For 10 crystals of space group Pmn2_1 that contain boron, the table gives the density and lattice parameter a as calculated with PBEsol in GPAW 26.7.0.

```
crystal    density (g/cm³)  a (Å)
ZnSiB2C               3.41   2.88
ZnGeB2C               4.60   2.80
HgSiB2C               6.47   2.91
HgGeB2C               7.04   2.83
MnCoB2                7.16   3.02
Mn2GaB                7.17   2.85
FeNiB2                7.31   3.07
FeCoB2                7.36   2.99
Co2W2BP              13.27   3.40
FeIr2MoB2            13.70   3.33
```

On the whole, the lattice parameter a is larger where the density is higher. HgGeB2C and ZnSiB2C are an exception. With 7.04 g/cm³ against 3.41 g/cm³, HgGeB2C has the higher density, yet its lattice parameter a of 2.83 Å is smaller than the 2.88 Å of ZnSiB2C. A further exception: with 7.17 g/cm³ against 6.47 g/cm³, Mn2GaB has a higher density than HgSiB2C, yet a smaller lattice parameter a (2.85 Å against 2.91 Å). Crystals that contain carbon (4 in the table) average 2.85 Å in lattice parameter a, the rest 3.11 Å. Of all entries, Co2W2BP has the largest lattice parameter a (3.40 Å) and ZnGeB2C the smallest lattice parameter a (2.80 Å).